# Sommerfeld coefficient, maximum instantaneous d-shell moment and maximum lasting d-shell moment for a set of crystals that contain zinc

This file holds Sommerfeld coefficient, maximum instantaneous d-shell moment and maximum lasting d-shell moment for 10 crystals that contain zinc. The values come from PBEsol+DMFT calculations run in w2dynamics. Structure relaxation was done with PBEsol prior to the calculations listed here. DMFT describes the paramagnet at 600 K.

```
crystal             Sommerfeld coefficient γ (mJ/(K²·mol of atoms))  max. instantaneous moment of a d shell (μB)  max. lasting moment of a d shell (μB)
ZnCu3S4 (P-43m)                                               1.839                                         0.54                                   0.04
ZnCuS2 (P-4m2)                                                1.618                                         0.52                                   0.04
Zn3CuS4 (P-43m)                                               0.954                                         0.46                                   0.05
Zn2CdCo6Si3 (Cmmm)                                            1.878                                         1.32                                   0.16
ZnNi3 (Cu3Au type)                                            8.738                                         0.99                                   0.23
Zn6Mo (Fm-3m)                                                 2.160                                         1.71                                   0.38
V2ZnAl5 (Cmmm)                                                1.598                                         1.93                                   0.39
ZnMoO3 (R-3)                                                  2.272                                         1.72                                   0.48
V2Zn3Al3 (C222)                                               3.144                                         2.26                                   1.16
Mn3ZnGe2 (P6/mmm)                                            11.061                                         2.52                                   1.78
```

In most cases, the Sommerfeld coefficient is larger where the maximum lasting d-shell moment is larger. This is a tendency, not a rule. Compare V2ZnAl5 and Zn2CdCo6Si3. V2ZnAl5 has the larger maximum lasting d-shell moment, 0.39 μB against 0.16 μB. But its Sommerfeld coefficient is smaller, 1.598 mJ/(K²·mol of atoms) against 1.878 mJ/(K²·mol of atoms). Mn3ZnGe2 has the largest Sommerfeld coefficient in the table, 11.061 mJ/(K²·mol of atoms). Zn3CuS4 has the smallest Sommerfeld coefficient, 0.954 mJ/(K²·mol of atoms).